The table below lists the change in volume per atom, substitution energy and distance to the site's neighbours of 10 nitrogen-doped crystals, calculated with r2SCAN+D3(BJ)-ATM in the unnamed code.

```
crystal   crystal structure                     defect  change in volume (%)  substitution energy (eV)  mean distance to neighbours (Å)
CuAsS                  Pnma  N-doped, cell of 24 atoms                -3.674                     1.991                             1.92
ScB2                 P6/mmm  N-doped, cell of 24 atoms                -1.917                     0.635                             1.82
W2SeS3                 P3m1  N-doped, cell of 24 atoms                -1.537                     1.688                             2.01
NbSiC2               P6_3mc  N-doped, cell of 32 atoms                -0.585                    -1.931                             1.98
V2AlC              P6_3/mmc  N-doped, cell of 32 atoms                -0.338                    -1.295                             1.99
ZnCuO2                 P3m1  N-doped, cell of 36 atoms                -0.113                     4.024                             1.90
IrO2               P4_2/mnm  N-doped, cell of 24 atoms                 0.015                     1.888                             1.92
Sr2Cu3O5               Cmmm  N-doped, cell of 40 atoms                 0.056                     3.710                             1.88
SnO2               P4_2/mnm  N-doped, cell of 48 atoms                 0.510                     4.585                             2.11
SrTiO3     cubic perovskite  N-doped, cell of 40 atoms                 0.570                     5.594                             1.97
```

Start with the extremes: the change in volume per atom is largest for N-doped SrTiO3, at 0.570 %, and smallest for N-doped CuAsS, at -3.674 %. Compare the substitution energy and change in volume per atom columns: a higher substitution energy tends to go with a larger change in volume per atom. One pair that goes against it is N-doped CuAsS (substitution energy 1.991 eV, change in volume per atom -3.674 %) and N-doped V2AlC (substitution energy -1.295 eV, change in volume per atom -0.338 %). N-doped CuAsS has the higher substitution energy, yet its change in volume per atom is smaller. The defects are neutral, and their energies are for atoms exchanged with the pure elements.